Table of heat capacity at 300 K, elastic constant C12 and entropy at 298 K: crystals of space group P-43m

Each of the 14 crystals of space group P-43m below was calculated with PET-OMAD-S in UPET, and the table gives the resulting heat capacity at 300 K, elastic constant C12 and entropy at 298 K.

| crystal | isobaric heat capacity at 300 K (J/(K·mol of atoms)) | C12 (GPa) | entropy at 298 K (J/(K·mol of atoms)) |
|---|---|---|---|
| Cd3HgS4 | 23.30 | 53.72 | 38.2 |
| GaIn3As4 | 23.78 | 43.92 | 38.2 |
| In4BiP3 | 23.33 | 43.55 | 37.2 |
| Ga4Sb3P | 23.55 | 40.81 | 36.2 |
| Ga3InAs4 | 23.58 | 45.06 | 35.5 |
| In4SbP3 | 23.22 | 44.37 | 35.3 |
| Al3InAs4 | 22.67 | 49.36 | 31.1 |
| NbCu3S4 | 22.70 | 16.26 | 30.2 |
| Ga4SbP3 | 22.61 | 50.65 | 29.9 |
| Si5Sn3 | 22.03 | 49.48 | 29.6 |
| Al4As3P | 21.85 | 54.37 | 26.5 |
| GaB3P4 | 17.42 | 86.99 | 14.6 |
| Al4PN3 | 17.58 | 128.07 | 13.9 |
| ScB3N4 | 13.61 | 187.97 | 8.6 |

On the whole, the elastic constant C12 falls as the heat capacity at 300 K rises: where the heat capacity at 300 K is higher, the elastic constant C12 tends to be lower. This does not hold for Ga3InAs4 against NbCu3S4. With 23.58 J/(K·mol of atoms) its heat capacity at 300 K is higher than the 22.70 J/(K·mol of atoms) of NbCu3S4, but its elastic constant C12 is higher: 45.06 GPa compared with 16.26 GPa. Cd3HgS4 and Al3InAs4 likewise do not follow the pattern. Cd3HgS4 has a higher heat capacity at 300 K than Al3InAs4 (23.30 J/(K·mol of atoms) and 22.67 J/(K·mol of atoms)), while its elastic constant C12 is higher, at 53.72 GPa for Cd3HgS4 and 49.36 GPa for Al3InAs4.